We calculated the mean nearest-neighbour distance and density of 10 crystals of three elements. The method was PW91, and the program was SIESTA 5.4.2. The mean atomic mass in the table comes from the formula alone. No calculation was needed for it.

```
crystal           mean nearest-neighbour distance (Å)  mean atomic mass (u)  density (g/cm³)
TiAlC2 (R-3m)                                  2.1590                    25            4.059
Li2SnN2 (P-3m1)                                2.1344                    32            5.017
BaSb2O6 (P-31m)                                2.1340                    53            5.261
NaCrSe2 (R-3m)                                 2.6896                    58            4.532
HfCrFe2 (P4/mmm)                               2.5013                    86           10.771
GeSb2Se4 (I-4m2)                               2.8581                    90            5.501
InBSb2 (R3m)                                   2.4714                    92            5.603
SrZn2Sb2 (P-3m1)                               2.8735                    92            5.468
LiBiTe2 (R-3m)                                 3.0720                   118            6.528
Hg2SeS (R3m)                                   2.6252                   128            7.362
```

Crystals with a higher density tend to have a higher mean atomic mass. The trend is not strict. HfCrFe2 and InBSb2 run against this trend. HfCrFe2 has the higher density (10.771 g/cm³ against 5.603 g/cm³). Yet its mean atomic mass is lower, at 86 u against 92 u. Density is mean atomic mass divided by volume per atom. The atoms of InBSb2 are heavier on average than those of HfCrFe2. The volume per atom, however, is 27.4 Å³ compared with 13.2 Å³. This is why InBSb2 has the lower density.